The density of states near the Fermi level and maximum atomic spin moment below were calculated for 12 films that contain titanium with LDA, using GPAW. Before these calculations, the crystal structures had been relaxed with PBEsol.

\begin{tabular}{lrrrr}
\hline
crystal & crystal structure & film & DOS within 0.2 eV of the Fermi level (states/eV per atom) & max. spin moment of an atom (μB) \\
\hline
ScTiFe2Sb2(110) & – & 8 Å, Sc at the surface & 1.03 & 0.267 \\
TiCoCu(001) & – & 9 Å, Co at the surface & 1.02 & 0.414 \\
TiFeSb(110) & – & 8 Å, Ti at the surface & 0.98 & 1.253 \\
TiMnFe2Sb2(110) & – & 8 Å, Mn at the surface & 0.96 & 2.827 \\
TiZnFe2Sb2(110) & – & 8 Å, Zn at the surface & 0.95 & 0.726 \\
TiVSi2(100) & – & 7 Å, V at the surface & 0.92 & 0.001 \\
TiCo2Sn(110) & Heusler & 8.5 Å & 0.90 & 0.217 \\
TiVSiGe(100) & – & 7 Å, V at the surface & 0.85 & 0.791 \\
TiAu2(110) & I4/mmm & 9.7 Å & 0.78 & 0.002 \\
Ti3O5(001) & – & 10 Å, Ti at the surface & 0.48 & 0.000 \\
Ba2TiMnTeSe5(10-10) & – & 12 Å, Te at the surface & 0.38 & 2.530 \\
Ba2TiMnSe6(10-10) & – & 12 Å, Se at the surface & 0.31 & 2.548 \\
\hline
\end{tabular}

In this table, density of states near the Fermi level and maximum atomic spin moment show no clear relation.